### Computed formation energies of crystals that contain silver

Listed are 8 crystals that contain silver with their formation energies, as calculated in the unnamed plane-wave code with PBEsol. Mean atomic masses were taken from the formulas and were not a result of the calculations.

\begin{tabular}{lrrr}
\hline
crystal & structure & formation energy (eV/atom) & mean atomic mass (u) \\
\hline
Zr2Ag & I4/mmm & -0.12 & 96.8 \\
Rb2Ag8Te3Se3 & Pmm2 & -0.27 & 103.4 \\
InAg2Au & P-6m2 & 0.02 & 131.9 \\
Li4CuAg3S4 & I-42m & -0.69 & 45.3 \\
AgGaS2 & P3m1 & -0.42 & 60.4 \\
LiAgF4 & P2\_1/c & -1.69 & 31.8 \\
Ag4Pt & Immm & 0.01 & 125.3 \\
CdAg2 & R-3m & -0.03 & 109.4 \\
\hline
\end{tabular}

Where the formation energy was higher, the mean atomic mass was mostly higher too. The comparison of Zr2Ag with Rb2Ag8Te3Se3 ran the other way. With −0.12 eV/atom against −0.27 eV/atom, Zr2Ag had the higher formation energy, yet its mean atomic mass of 96.8 u was lower than the 103.4 u of Rb2Ag8Te3Se3.